The work function, mean nearest-neighbour distance and energy above the bulk below were calculated for 12 sheets that contain titanium with PBE+D3(BJ), using VASP 6.6.1.

| crystal | form | work function (eV) | mean nearest-neighbour distance (Å) | energy above the bulk (J/m²) |
|---|---|---|---|---|
| ZrTiTe4 | 3 layers | 4.88 | 2.7955 | 0.64 |
| Ti5AlI2 | 2 layers | 3.81 | 2.7931 | 0.44 |
| Hf2TiTe3Se3 | single layer | 4.89 | 2.6810 | 0.49 |
| ZrTiSe4 | 2 layers | 5.34 | 2.5875 | 0.53 |
| ZrTiAs2Br2 | single layer | 4.87 | 2.5862 | 0.46 |
| ZrHfTi2Se8 | 2 layers | 5.34 | 2.5853 | 0.52 |
| Ti2PTe2 | 2 layers | 4.91 | 2.5753 | 0.66 |
| TiSe2 | 5 layers | 5.32 | 2.5424 | 0.61 |
| HfTiSe2S2 | single layer | 5.37 | 2.4963 | 0.47 |
| TiPBr | single layer | 5.45 | 2.4760 | 0.35 |
| TiCl3 | 2 layers | 5.21 | 2.4122 | 0.25 |
| TiVS4 | 2 layers | 5.61 | 2.3597 | 0.61 |

The energy above the bulk says little about the mean nearest-neighbour distance in this set of crystals. At 0.66 J/m², the energy above the bulk of Ti2PTe2 is the highest in the table. At 0.25 J/m², that of TiCl3 is the lowest. The 3 crystals that contain tellurium have a mean energy above the bulk of 0.60 J/m², the others one of 0.47 J/m².